Listed below are the maximum gap near the Fermi level and maximum atomic spin moment of 7 point defects in crystals that contain fluorine. None of the values is taken from experiment: each was calculated with r2SCAN, with Quantum ESPRESSO used for the runs. The crystal structures had been relaxed with PBE before these calculations were made.

| crystal | crystal structure | defect | max. gap near the Fermi level (eV) | max. spin moment of an atom (μB) |
|---|---|---|---|---|
| RhF3 | R-3c | 16.7% O | 0.713 | 0.451 |
| CrF3 | R-3c | Cr vacancy, cell of 31 atoms | 0.956 | 2.202 |
| MgF2 | rutile | Au-doped, +1.5% biaxial strain in the (001) plane, cell of 24 atoms | 2.119 | 0.639 |
| KNbF6 | P4_2/mcm | Mo-doped, cell of 32 atoms | 3.708 | 0.530 |
| CdF2 | fluorite | Cd vacancy, cell of 23 atoms | 3.885 | 0.158 |
| CsRbClF | P4mm | Cl vacancy, cell of 31 atoms | 4.294 | 0.016 |
| CaCuF4 | I4/mcm | Ca vacancy, cell of 23 atoms | 4.468 | 0.434 |

At one end of the range lies the Ca vacancy in CaCuF4, whose maximum gap near the Fermi level of 4.468 eV is the largest in the table. At the other end lies RhF3 with 16.7% O, with 0.713 eV. On the whole, a larger maximum gap near the Fermi level is accompanied by a smaller maximum atomic spin moment, though some exceptions occur. The trend does not hold for Au-doped MgF2 and RhF3 with 16.7% O: although Au-doped MgF2 has the larger maximum gap near the Fermi level of the two (2.119 eV against 0.713 eV), its maximum atomic spin moment of 0.639 μB is larger than the 0.451 μB of RhF3 with 16.7% O.